**Films with (110) faces and their calculated surface energy and mean nearest-neighbour distance**

For 12 films with (110) faces, the surface energy and mean nearest-neighbour distance were calculated with SevenNet-l3i5+D3(BJ) using SevenNet 0.13.0, and the results are collected in the table below.

```
crystal       crystal structure    film  surface energy (J/m²)  mean nearest-neighbour distance (Å)
MgTe(110)           zinc blende  11.5 Å                  0.451                               2.7381
NaF(110)              rock salt   6.6 Å                  0.869                               2.2441
GaAs(110)           zinc blende  10.1 Å                  0.808                               2.4439
CuInS2(110)               I-42d   5.9 Å                  0.636                               2.2874
MgO(110)              rock salt   9.0 Å                  2.624                               2.0464
Na3Bi(110)                Fm-3m   8.1 Å                  0.466                               3.1487
AlP(110)            zinc blende   5.8 Å                  1.223                               2.3373
NbBiTe4(110)               Imma   8.5 Å                  0.327                               2.7758
ZrPtSn(110)        half-Heusler   9.1 Å                  1.694                               2.7041
RbBr(110)             rock salt  14.9 Å                  0.263                               3.4298
CdTe(110)           zinc blende  14.0 Å                  0.344                               2.7930
GeO2(110)                rutile  12.7 Å                  1.196                               1.8600
```

The largest mean nearest-neighbour distance in the table belongs to RbBr(110), at 3.4298 Å, while the smallest is that of GeO2(110), at 1.8600 Å. A tendency can be observed for the mean nearest-neighbour distance to be smaller in crystals whose surface energy is higher, though not without exceptions. Compared with NaF(110), ZrPtSn(110) has the higher surface energy (1.694 J/m² against 0.869 J/m²) and nevertheless the larger mean nearest-neighbour distance (2.7041 Å against 2.2441 Å), contrary to the tendency.